In this table you will find 20 point defects in crystals that contain oxygen. I computed their change in volume per atom, substitution energy and distance to the site's neighbours with r2SCAN, running the unnamed code.

| crystal | crystal structure | defect | change in volume (%) | substitution energy (eV) | mean distance to neighbours (Å) |
|---|---|---|---|---|---|
| Mg2ZnCdO4 | P4/mmm | P-doped, cell of 32 atoms | 4.749 | 7.123 | 2.3879 |
| BaNi2As2O8 | R-3 | In-doped, cell of 52 atoms | 1.702 | 0.859 | 2.1462 |
| SrTiO3 | I4/mcm | Pd-doped, cell of 40 atoms | 0.072 | 9.070 | 1.9828 |
| HfSiO4 | I4_1/amd | Cu-doped, cell of 48 atoms | -0.444 | 13.762 | 2.2288 |
| KCaCO3F | P-6m2 | Na-doped, cell of 28 atoms | -2.436 | 0.445 | 2.7621 |
| SiO2 | P3_221 | Be-doped, cell of 27 atoms | 2.437 | 6.590 | 1.5869 |
| Ba2TiNbO6 | P4/mmm | N-doped, cell of 30 atoms | 0.636 | 3.378 | 1.9068 |
| MgZn2O3 | I-4m2 | Y-doped, −2.4% biaxial strain in the (001) plane, cell of 30 atoms | 2.822 | -0.180 | 2.1323 |
| Al2O3 | R3m | Zn-doped, cell of 35 atoms | 1.077 | 5.663 | 2.1019 |
| LaAlO3 | R-3c | Ga-doped, cell of 40 atoms | 1.048 | 3.367 | 1.9563 |
| Ba2IrO4 | I4/mmm | Se-doped, cell of 35 atoms | 4.061 | 2.958 | 2.4254 |
| Y2Si2O7 | C2/m | In-doped, cell of 44 atoms | -1.128 | 5.600 | 2.1861 |
| Hf3Ti3N4O6 | Amm2 | F-doped, cell of 48 atoms | 0.501 | 0.063 | 2.1736 |
| ScAlIn2O6 | R3 | Sn-doped, cell of 40 atoms | 3.422 | 5.280 | 2.0900 |
| Ti3PbO7 | P2_1/m | Sb-doped, cell of 44 atoms | -0.813 | 1.283 | 2.2763 |
| AlAgO2 | P6_3/mmc | Au-doped, cell of 32 atoms | 0.156 | 0.180 | 2.0696 |
| IrO2 | P4_2/mnm | Na-doped, cell of 24 atoms | 1.443 | 0.221 | 2.1212 |
| NbO | Pm-3m | F-doped, cell of 24 atoms | 1.042 | 1.754 | 2.2190 |
| Ba6Bi3O2 | I4/mmm | Si-doped, cell of 33 atoms | -1.083 | 2.432 | 3.5751 |
| Ta2O5 | Cmmm | Au-doped, cell of 28 atoms | -0.200 | 13.134 | 1.9774 |

In this set, the distance to the site's neighbours and the change in volume per atom appear to vary independently of each other. Of the crystals in the table, P-doped Mg2ZnCdO4 has the largest change in volume per atom (4.749 %) and Na-doped KCaCO3F the smallest (-2.436 %). The defect energies refer to neutral defects, with atoms taken from or given to the pure elements.